### Results for crystals of two elements: Fermi velocity and density of states near the Fermi level

We calculated the Fermi velocity and density of states near the Fermi level of 6 crystals of two elements with revPBE, using Quantum ESPRESSO, and collect the results here. Structure relaxation had been done separately, with r2SCAN. Note that the mean atomic mass comes from the formula alone, not from the calculations.

| crystal | mean atomic mass (u) | mean Fermi velocity (×10⁵ m/s) | DOS within 0.2 eV of the Fermi level (states/eV per atom) |
|---|---|---|---|
| Ba2N (R-3m) | 96.2 | 2.858 | 0.59 |
| NbAg (P4/nmm) | 100.4 | 4.008 | 0.80 |
| InS (CsCl type) | 73.4 | 10.777 | 0.25 |
| CuBi (rock salt) | 136.3 | 11.740 | 0.47 |
| CuSn (R-3m) | 91.1 | 11.929 | 0.37 |
| InCu (R-3m) | 89.2 | 11.977 | 0.37 |

- The density of states near the Fermi level and the mean atomic mass tend to move in the same direction here, so crystals with a higher density of states near the Fermi level generally have a higher mean atomic mass.
- One exception is Ba2N, with a density of states near the Fermi level of 0.59 states/eV per atom and a mean atomic mass of 96.2 u, compared with CuBi, with a density of states near the Fermi level of 0.47 states/eV per atom and a mean atomic mass of 136.3 u. Its density of states near the Fermi level is higher, but its mean atomic mass is lower.
- In this table, NbAg has the highest density of states near the Fermi level, at 0.80 states/eV per atom, and InS the lowest, at 0.25 states/eV per atom.